### Calculated maximum atomic spin moment and distance to the site's neighbours of point defects in crystals that contain indium

The following table contains the maximum atomic spin moment and distance to the site's neighbours of 10 point defects in crystals that contain indium. None of the values are measured. They were obtained from calculations with PBEsol in the unnamed plane-wave code.

```
crystal,crystal structure,defect,max. spin moment of an atom (μB),mean distance to neighbours (Å)
InN,wurtzite,"Ag-doped, cell of 36 atoms",0.4,2.2008
In2Cu2SeS3,C2,"Ni-doped, cell of 32 atoms",0.6,2.2397
In2CuO4,spinel,"Zn-doped, cell of 28 atoms",0.7,2.1186
InGaZnO4,R3m,"Ag-doped, cell of 28 atoms",0.7,2.2016
InCuSe2,I-42d,25% Fe,2.7,2.3734
InAg2BSe4,I-4,"Ti-doped, cell of 32 atoms",0.7,2.4535
Mg2InSbN4,Pmn2_1,"Au-doped, cell of 32 atoms",0.2,2.2678
MnInO3,P6_3/mmc,12.5% Sn,3.3,2.0129
In2Ge2O7,C2/m,"Bi-doped, cell of 33 atoms",0.2,2.0891
Sc2AlInO6,R3,"Pb-doped, cell of 40 atoms",0.1,2.2903
```

For the crystals listed, the maximum atomic spin moment and the distance to the site's neighbours appear to vary independently of each other. Of all the entries, Pb-doped Sc2AlInO6 shows the smallest maximum atomic spin moment and MnInO3 with 12.5% Sn the largest, with values of 0.1 μB and 3.3 μB respectively.